Elastic constant C12 and lattice parameter a of crystals with the spinel structure

UPET calculations at the PET-OMat-S level gave the elastic constant C12 and lattice parameter a of 13 crystals with the spinel structure shown in the table. The mean atomic mass is not a result of the calculations. It follows directly from the chemical formula.

| crystal | C12 (GPa) | a (Å) | mean atomic mass (u) |
|---|---|---|---|
| Al2NiO4 | 156.2 | 8.1692 | 25.2 |
| Al2CdS4 | 70.3 | 10.3689 | 42.1 |
| Al2CdSe4 | 56.1 | 10.9674 | 68.9 |
| Cr2CdSe4 | 54.6 | 10.8649 | 76.0 |
| Co2NiTe4 | 61.2 | 10.5902 | 98.1 |
| In2CdS4 | 55.7 | 11.0214 | 67.2 |
| K2WO4 | 20.9 | 10.1484 | 46.6 |
| LiCo2O4 | 96.3 | 8.0378 | 27.0 |
| Mn2SiO4 | 117.1 | 8.4725 | 28.9 |
| Ga2CdS4 | 64.4 | 10.5272 | 54.3 |
| SiSn2O4 | 97.2 | 9.2772 | 47.1 |
| HfFe2O4 | 120.6 | 8.8638 | 50.6 |
| Al2PdO4 | 177.3 | 8.4358 | 32.1 |

Al2PdO4 has the highest elastic constant C12 (177.3 GPa) and K2WO4 the lowest (20.9 GPa). For most crystals in the table, a larger lattice parameter a corresponds to a lower elastic constant C12. One exception is Al2CdSe4. Its lattice parameter a is larger than that of K2WO4 (10.9674 Å against 10.1484 Å), but its elastic constant C12, 56.1 GPa, is higher than that of K2WO4, 20.9 GPa. For the 7 crystals that contain oxygen, the mean elastic constant C12 is 112.2 GPa. The rest have a mean of 60.4 GPa.